### Zinc-doped crystals and their distance to the site's neighbours and substitution energy

I ran PET-MAD-S 1.6 calculations in UPET 0.3.1 for 14 zinc-doped crystals. The table gives their distance to the site's neighbours and substitution energy.

```
crystal      crystal structure                      defect  mean distance to neighbours (Å)  substitution energy (eV)
NbN                  NiAs type  Zn-doped, cell of 36 atoms                            2.252                       2.4
Al3Ga2P5                  Imm2  Zn-doped, cell of 30 atoms                            2.365                       0.7
In6SbP5                     Pm  Zn-doped, cell of 24 atoms                            2.417                       0.3
Al2Ga2InAs5                R3m  Zn-doped, cell of 30 atoms                            2.449                       0.5
LiNbS3                     R-3  Zn-doped, cell of 30 atoms                            2.527                       1.0
BaAl4                   I4/mmm  Zn-doped, cell of 25 atoms                            2.648                      −0.1
AlCu                      R-3m  Zn-doped, cell of 32 atoms                            2.658                       0.1
Al2Cu                     P2/m  Zn-doped, cell of 36 atoms                            2.692                       0.1
Al5AuW2                 P4/mmm  Zn-doped, cell of 32 atoms                            2.724                      −1.4
CuAuSn2                     R3  Zn-doped, cell of 24 atoms                            2.754                       0.3
Nb3Al8                    C2/m  Zn-doped, cell of 33 atoms                            2.818                       0.5
AlAg                      P2/m  Zn-doped, cell of 32 atoms                            2.851                       0.0
InAg6Sn                 P4/mmm  Zn-doped, cell of 32 atoms                            2.908                      −0.1
Hf2CuSb3                 P-4m2  Zn-doped, cell of 24 atoms                            2.913                      −0.4
```

Crystals with a larger distance to the site's neighbours mostly have a lower substitution energy. It is a tendency, not a strict rule. Zn-doped Nb3Al8 is one case that doesn't fit. Its distance to the site's neighbours of 2.818 Å is larger than the 2.648 Å of Zn-doped BaAl4. Its substitution energy of 0.5 eV is higher than the −0.1 eV of Zn-doped BaAl4. Likewise, Zn-doped AlAg and Zn-doped Al5AuW2 do not follow it. For distance to the site's neighbours, Zn-doped AlAg comes out at 2.851 Å and Zn-doped Al5AuW2 at 2.724 Å, so Zn-doped AlAg has the larger distance to the site's neighbours. For substitution energy, Zn-doped AlAg gives 0.0 eV and Zn-doped Al5AuW2 gives −1.4 eV, so the substitution energy of Zn-doped AlAg is higher.

The defects are neutral. Their energies are for atoms exchanged with the pure elements.